Table 1 lists the volume per atom and Debye temperature of 16 crystals that contain manganese, calculated at the MEAM level with LAMMPS.

\begin{tabular}{lrrr}
\hline
crystal & structure & volume per atom (Å³) & elastic Debye temperature (K) \\
\hline
MnCo3 & C2/m & 11.21 & 432.61 \\
MnFeCo3Ni3 & R-3m & 11.24 & 462.54 \\
MnCo3Ni & R3m & 11.25 & 442.68 \\
MnFe2CoNi8 & Pmm2 & 11.25 & 469.93 \\
MnFeCo2Ni4 & Pmm2 & 11.25 & 456.73 \\
MnCo3 & Cmmm & 11.25 & 369.62 \\
MnFeCo2Ni4 & C2/m & 11.26 & 456.60 \\
MnFe4Ni11 & Cm & 11.33 & 455.71 \\
MnFe2Ni5 & C222 & 11.41 & 437.55 \\
MnFe2Co2 & Fmm2 & 11.53 & 411.82 \\
MnFeNi2 & C2/m & 11.56 & 416.60 \\
MnFe4Co3 & Pm & 11.59 & 417.80 \\
MnFe2Co & Imma & 11.61 & 436.87 \\
MnFe2Co & P4mm & 11.64 & 417.30 \\
Mn2Fe3Co3 & R-3m & 11.65 & 424.65 \\
MnFe6 & C2/m & 11.82 & 472.30 \\
\hline
\end{tabular}

MnFe6 shows the largest volume per atom in the set, 11.82 Å³, and MnCo3 (C2/m) the smallest, 11.21 Å³. In the present data, volume per atom and Debye temperature vary largely independently of each other. A mean volume per atom of 11.47 Å³ is found for the 13 crystals that contain iron, and one of 11.24 Å³ for all others.

It should be kept in mind that calculations of this kind say nothing about whether all of these crystals can be made. Several exist only on paper.